### Maximum atomic spin moment and distance to the site's neighbours of cobalt-doped crystals that contain platinum

For 11 cobalt-doped crystals that contain platinum, maximum atomic spin moment and distance to the site's neighbours were calculated with r2SCAN, using the unnamed code.

\begin{tabular}{lrrrr}
\hline
crystal & crystal structure & defect & max. spin moment of an atom (μB) & mean distance to neighbours (Å) \\
\hline
MnPt5P & P4/mmm & Co-doped, cell of 28 atoms & 4.29 & 2.3800 \\
Cu3Pt & Cu3Au type & Co-doped, cell of 32 atoms & 1.94 & 2.5636 \\
Ni2Pt2Si3Ge & P4mm & Co-doped, −2\% biaxial strain in the (001) plane, cell of 32 atoms & 1.75 & 2.6196 \\
AlCu3Pt4 & I4/mmm & Co-doped, cell of 32 atoms & 2.00 & 2.6559 \\
FeNiPt2 & P4/mmm & Co-doped, cell of 32 atoms & 3.49 & 2.6762 \\
FePt3 & P4/mmm & Co-doped, cell of 32 atoms & 3.63 & 2.7005 \\
Ti2PdPt9 & P4/mmm & Co-doped, cell of 24 atoms & 2.01 & 2.7165 \\
PtMo3 & Pm-3n & Co-doped, cell of 32 atoms & 1.86 & 2.7340 \\
MnPt8 & I4/mmm & Co-doped, cell of 27 atoms & 4.10 & 2.7460 \\
MnPt7 & Fm-3m & Co-doped, cell of 32 atoms & 4.29 & 2.7610 \\
Ag3Pt & Cu3Au type & Co-doped, cell of 32 atoms & 2.05 & 2.8441 \\
\hline
\end{tabular}

Sorting by the maximum atomic spin moment leaves the distance to the site's neighbours without a clear pattern. Of all crystals here, Co-doped Ag3Pt has the largest distance to the site's neighbours and Co-doped MnPt5P the smallest.